## Distance to the site's neighbours and change in volume per atom for a set of point defects in crystals that contain niobium

For 11 point defects in crystals that contain niobium, the distance to the site's neighbours and change in volume per atom were calculated with PBEsol, using the unnamed plane-wave code. The values are collected below.

```
crystal,crystal structure,defect,mean distance to neighbours (Å),change in volume (%)
Ba3Nb2O8,R-3m,"Hf-doped, cell of 26 atoms",1.9322,0.919
LiNbO3,R3c,"Ga-doped, cell of 40 atoms",2.0260,0.765
Ta3Nb5N8,Pm,"Zr-doped, cell of 32 atoms",2.2406,0.666
Ta6NbCu2Ru5,Pm,"Au-doped, cell of 28 atoms",2.8801,0.636
TiTa2Nb2N5,C2/m,5% O,2.3246,0.376
ZrNbN2,P-6m2,"O-doped, cell of 36 atoms",2.2676,0.141
Nb2GaC,P6_3/mmc,"Ge-doped, cell of 32 atoms",2.9549,-0.113
Ta2NbP3,Amm2,"W-doped, cell of 30 atoms",2.4887,-0.654
NbAlRu2,Heusler,"Co-doped, cell of 32 atoms",2.6264,-0.687
NbO,Pm-3m,16.7% W,2.0572,-1.186
TaNbSi2C4,P3m1,"B-doped, cell of 32 atoms",1.7772,-2.018
```

The change in volume per atom ranges from -2.018 % for B-doped TaNbSi2C4 up to 0.919 % for Hf-doped Ba3Nb2O8. The changes in volume per atom do not follow the distances to the site's neighbours in any clear way in these data. With a distance to the site's neighbours of 2.0260 Å for Ga-doped LiNbO3 and 2.0572 Å for NbO with 16.7% W, the two are close in distance to the site's neighbours. Their changes in volume per atom, 0.765 % and -1.186 %, are not.